Using VASP with r2SCAN-L, we calculated the band gap and mean nearest-neighbour distance of 16 crystals that contain phosphorus, and the results are collected in the table. Values of mean atomic mass follow from the formula alone.

```
crystal,band gap (eV),mean atomic mass (u),mean nearest-neighbour distance (Å)
WP (WC type),0.0,107.41,2.4665
CrP (NiAs type),0.0,41.48,2.3241
AlP (NiAs type),0.0,28.98,2.5135
AlP (WC type),0.0,28.98,2.5505
CdGeP2 (I-42d),1.0,61.75,2.4013
Li3PO4 (I-42m),6.4,14.47,1.6992
BaPH (R3m),1.0,56.44,1.9045
MgGeP2 (I-42d),1.7,39.72,2.3843
MgGeAsP (I2_12_12_1),1.5,50.71,2.4205
CuPN2 (I-42d),2.0,30.63,1.7643
GePbP2 (I-42d),0.2,85.44,2.4854
Cu3P (ReO3 type),0.7,55.40,2.1857
MoP2 (Cmc2_1),0.0,52.63,2.2694
AlGaInP3 (I4mm),0.0,50.74,2.4346
B5As4P (R3m),1.3,38.47,2.0365
B3Sb2P (Cmc2_1),1.1,51.15,2.0614
```

- At 2.5505 Å, the mean nearest-neighbour distance of AlP (WC type) is the largest listed. Li3PO4 sits at the other end with 1.6992 Å.
- Crystals with a larger band gap mostly have a smaller mean nearest-neighbour distance, though there are exceptions.
- For MgGeAsP (band gap 1.5 eV, mean nearest-neighbour distance 2.4205 Å) and Cu3P (band gap 0.7 eV, mean nearest-neighbour distance 2.1857 Å), the tendency fails: the larger band gap belongs to MgGeAsP, yet its mean nearest-neighbour distance is larger.